### Crystals of space group R3m: effective hole mass and band gap

The table below gives calculated effective hole mass and band gap for 7 crystals of space group R3m, obtained with PBEsol as implemented in GPAW. Geometry relaxation was done separately with r2SCAN, and the resulting structures were used as they stood.

\begin{tabular}{lrr}
\hline
crystal & hole mass (mₑ) & band gap (eV) \\
\hline
Zn3CdSe3S & 0.24 & 1.034 \\
GeTe & 0.24 & 0.515 \\
VCu3Se3S & 0.58 & 0.786 \\
VCu3SeS3 & 0.67 & 0.910 \\
GeSnTeSe & 0.21 & 0.390 \\
ZnAlSbTe & 0.18 & 1.112 \\
GaBSbAs & 0.15 & 0.690 \\
\hline
\end{tabular}

Sorting by band gap does not bring the values of effective hole mass into any recognisable order. Taking only the 3 crystals that contain sulfur, the mean band gap comes to 0.910 eV. The other crystals give a mean of 0.677 eV.